## Elastic constant C44, Poisson's ratio and transverse speed of sound across crystals of three elements

Computed with PBE (Quantum ESPRESSO): elastic constant C44, Poisson's ratio and transverse speed of sound for 12 crystals of three elements. Only the mean atomic mass is not a calculated value. It follows from the formula.

| crystal | structure | C44 (GPa) | Poisson's ratio | mean atomic mass (u) | transverse speed of sound (km/s) |
|---|---|---|---|---|---|
| K2ReCl6 | Fm-3m | 7 | 0.28 | 53.0 | 1.41 |
| Al2CdTe4 | spinel | 30 | 0.33 | 96.7 | 1.86 |
| K2SiF6 | Fm-3m | 9 | 0.29 | 24.5 | 1.88 |
| Na2HCl | R-3m | 13 | 0.27 | 20.6 | 2.59 |
| BaSr3F8 | Pm-3m | 26 | 0.30 | 46.0 | 2.59 |
| TaFeSb | half-Heusler | 75 | 0.28 | 119.5 | 2.81 |
| La2PN | P4/mmm | 46 | 0.24 | 80.7 | 3.07 |
| GeSnO3 | cubic perovskite | 59 | 0.30 | 47.9 | 3.49 |
| ZrCoP | half-Heusler | 76 | 0.29 | 60.4 | 3.55 |
| Al3GaS6 | R3 | 38 | 0.29 | 34.3 | 3.78 |
| CaSnO3 | cubic perovskite | 70 | 0.27 | 41.4 | 4.03 |
| SiCO4 | F-43m | 97 | 0.33 | 17.3 | 5.72 |

At 97 GPa, the elastic constant C44 of SiCO4 is the highest here. The elastic constant C44 of K2ReCl6, 7 GPa, is the lowest. The transverse speed of sound and the elastic constant C44 tend to move together: higher transverse speed of sound, higher elastic constant C44. Al3GaS6 and TaFeSb go against this: Al3GaS6 has the higher transverse speed of sound (3.78 km/s vs 2.81 km/s), yet its elastic constant C44 is lower (38 GPa vs 75 GPa). For the 3 entries that contain oxygen, the elastic constant C44 averages 75 GPa. The remaining ones average 36 GPa.